The table lists the net spin moment per atom and mean nearest-neighbour distance of 12 crystals of two elements, calculated with LDA in CP2K 2026.2. The mean atomic mass is not a result of the calculations but follows from the formula.

| crystal | structure | net moment per atom (μB) | mean atomic mass (u) | mean nearest-neighbour distance (Å) |
|---|---|---|---|---|
| CrTe | NiAs type | 1.78 | 89.8 | 2.7598 |
| MnZn3 | P4/mmm | 0.00 | 62.8 | 2.5922 |
| VSe | rock salt | 1.30 | 65.0 | 2.5709 |
| Co3Pb2 | R-3m | 0.78 | 118.2 | 2.5144 |
| MnS | R-3m | 0.00 | 43.5 | 2.4841 |
| TiP | WC type | 0.20 | 39.4 | 2.4795 |
| AlNi3 | Cu3Au type | 0.14 | 50.8 | 2.4579 |
| MnS | rock salt | 2.10 | 43.5 | 2.4482 |
| Al2Co | CdI2 type | 0.14 | 37.6 | 2.4008 |
| VS | rock salt | 0.68 | 41.5 | 2.3782 |
| FeS | R-3m | 0.00 | 44.0 | 2.3587 |
| VO2 | P2_1/c | 0.33 | 27.6 | 1.9041 |

No consistent tendency linking the mean atomic mass to the net spin moment per atom is observed in the table. A similar mean atomic mass does not imply a similar net spin moment per atom: MnS (rock salt) and FeS, with 43.5 u and 44.0 u, have a net spin moment per atom of 2.10 μB and 0.00 μB, respectively.